**Crystals that contain tin and their minimum direct gaps**

The minimum direct gaps given here for 9 crystals that contain tin are calculated values, obtained with PBE in FLEUR. The mean atomic mass follows from the composition and is therefore not a calculated result.

```
crystal,minimum direct gap (eV),mean atomic mass (u)
ZnTl2SnS4 (C2/m),1.05,90.1
SnSiO4 (Cmmm),1.80,35.1
GeSn4Te4Se (R3m),0.35,113.7
K2SnF6 (P-3m1),5.16,34.5
ZrSnO4 (I4_1/amd),2.60,45.7
Ba3Ti2SnO9 (P4/mmm),1.97,51.4
NaLaSn2O6 (I-42m),1.71,49.5
Si7Sn (P-4m2),0.36,39.4
CaSnF6 (R-3),5.41,34.1
```

As a rule, crystals whose minimum direct gap is larger have a lower mean atomic mass. An exception is formed by Ba3Ti2SnO9 and Si7Sn: Ba3Ti2SnO9 has the larger minimum direct gap (1.97 eV against 0.36 eV), yet its mean atomic mass is higher (51.4 u against 39.4 u).